Listed: Fermi velocity and density of states near the Fermi level of 9 crystals that contain nickel, computed with PBEsol+SOC in Elk. Structures were relaxed beforehand with PBEsol, not with the method used here.

```
crystal     structure  mean Fermi velocity (×10⁵ m/s)  DOS within 0.2 eV of the Fermi level (states/eV per atom)
TiNiSb   half-Heusler                           2.516                                                      1.065
TiAlNi2       Heusler                           2.888                                                      0.852
AlNi2Ag       Heusler                           5.117                                                      0.581
NiHg           P4/mmm                           5.324                                                      0.617
ScNi        CsCl type                           5.834                                                      0.670
NiSb        NiAs type                           5.945                                                      0.508
NiSi2        fluorite                           6.530                                                      0.297
AlGaNi2       Heusler                           7.169                                                      0.425
MnNiSb   half-Heusler                           8.137                                                      0.241
```

Where the Fermi velocity is higher, the density of states near the Fermi level is usually lower. Compare ScNi (Fermi velocity 5.834 ×10⁵ m/s, density of states near the Fermi level 0.670 states/eV per atom) with AlNi2Ag (Fermi velocity 5.117 ×10⁵ m/s, density of states near the Fermi level 0.581 states/eV per atom). ScNi has the higher Fermi velocity, yet the higher density of states near the Fermi level.